Computed values of substitution energy and distance to the site's neighbours for point defects in crystals that contain lithium

In the table I have put together the substitution energy and distance to the site's neighbours of 9 point defects in crystals that contain lithium. I calculated every value myself in VASP at the PBEsol level.

| crystal | crystal structure | defect | substitution energy (eV) | mean distance to neighbours (Å) |
|---|---|---|---|---|
| Li2Fe2CS | P4mm | N-doped, cell of 24 atoms | -0.895 | 1.9229 |
| Li2MgSi | P-43m | P-doped, cell of 32 atoms | -0.644 | 2.9599 |
| Li4Zn4As3P | P-43m | Cd-doped, cell of 24 atoms | 0.269 | 2.6298 |
| Li5In4 | P-3m1 | Al-doped, cell of 36 atoms | 0.430 | 3.0596 |
| Cs2LiIrC6N6 | Fm-3m | K-doped, cell of 32 atoms | 0.563 | 3.8136 |
| LiInAsCl | R3m | I-doped, cell of 28 atoms | 0.701 | 2.8576 |
| LiC6 | P6/mmm | Cu-doped, −3% biaxial strain in the (0001) plane, cell of 42 atoms | 2.817 | 2.6346 |
| LiMgP | half-Heusler | Si-doped, cell of 48 atoms | 2.823 | 2.6162 |
| Li | hcp | W-doped, cell of 48 atoms | 4.322 | 2.8427 |

The substitution energy ranges from -0.895 eV for N-doped Li2Fe2CS to 4.322 eV for W-doped Li. As far as this table shows, the substitution energy does not follow the distance to the site's neighbours in any obvious way. The distance to the site's neighbours is almost equal for I-doped LiInAsCl (2.8576 Å) and W-doped Li (2.8427 Å). Their substitution energy, however, differs clearly: 0.701 eV for I-doped LiInAsCl and 4.322 eV for W-doped Li. The defects are neutral, and their energies are for atoms exchanged with the pure elements.